### Cadmium-doped crystals, distance to the site's neighbours and substitution energy

The table holds 8 cadmium-doped crystals with their distance to the site's neighbours and substitution energy, all calculated with MACE-MPA-0 using MACE.

| crystal | crystal structure | defect | mean distance to neighbours (Å) | substitution energy (eV) |
|---|---|---|---|---|
| ScGaCu2O4 | P-3m1 | Cd-doped, cell of 32 atoms | 2.2912 | 2.2 |
| AlFe3 | Fm-3m | Cd-doped, cell of 32 atoms | 2.6022 | 2.3 |
| Lu3GaO6 | R-3 | Cd-doped, cell of 40 atoms | 2.2412 | 3.5 |
| Al | hcp | Cd-doped, cell of 48 atoms | 2.9226 | 0.6 |
| Al4Bi2O9 | Pbam | Cd-doped, cell of 30 atoms | 2.2500 | 1.9 |
| Ga3Sn | Cm | Cd-doped, cell of 32 atoms | 2.9382 | 0.1 |
| ZrAg5 | P4/mmm | Cd-doped, cell of 24 atoms | 3.0263 | -0.1 |
| Ga2InCuO4 | P-6m2 | Cd-doped, cell of 32 atoms | 2.2350 | 2.7 |

The distance to the site's neighbours and the substitution energy tend to move in opposite directions in this table, although a few rows break the pattern. One exception is Cd-doped AlFe3: its distance to the site's neighbours is larger than that of Cd-doped Al4Bi2O9 (2.6022 Å against 2.2500 Å), yet its substitution energy is higher (2.3 eV against 1.9 eV). The distance to the site's neighbours runs from 2.2350 Å for Cd-doped Ga2InCuO4 up to 3.0263 Å for Cd-doped ZrAg5.

Defect energies are for neutral defects, with atoms exchanged with the pure elements.